# Calculated band gap and electron affinity for films that contain sodium

Values of band gap and electron affinity were calculated for 12 films that contain sodium using PBE in GPAW and are tabulated here.

| crystal | crystal structure | film | band gap (eV) | electron affinity (eV) |
|---|---|---|---|---|
| NaF(001) | rock salt | 7.0 Å | 5.58 | 1.211 |
| Na2ClF(110) | P4/mmm | 13.3 Å | 4.98 | 1.714 |
| Na3BrCl2(11-20) | P-6m2 | 8.0 Å | 4.24 | 2.366 |
| RbNaHI(110) | P4mm | 6.1 Å | 3.19 | 1.388 |
| Na4ZrCO6(100) | C2 | 9.3 Å | 2.87 | 1.487 |
| NaH(110) | rock salt | 3.4 Å | 2.86 | 1.417 |
| NaAgCl2(110) | – | 8 Å, Ag at the surface | 2.24 | 4.370 |
| NaS2(110) | I-42d | 10.3 Å | 1.81 | 3.625 |
| Na3PSe4(100) | P-42_1c | 11.0 Å | 1.49 | 3.922 |
| Na2ZnGeO4(010) | C2/m | 7.6 Å | 1.32 | 2.991 |
| Na2Bi2TeS3(010) | Cm | 6.3 Å | 0.52 | 4.092 |
| Na2ZnSnSb2(100) | – | 9 Å, Sn at the surface | 0.26 | 3.416 |

As a rule, the band gap falls as the electron affinity rises, although individual crystals deviate. The tendency does not hold for NaAgCl2(110) and Na2ZnSnSb2(100). Although NaAgCl2(110) has a larger electron affinity (4.370 eV against 3.416 eV), its band gap is larger (2.24 eV against 0.26 eV).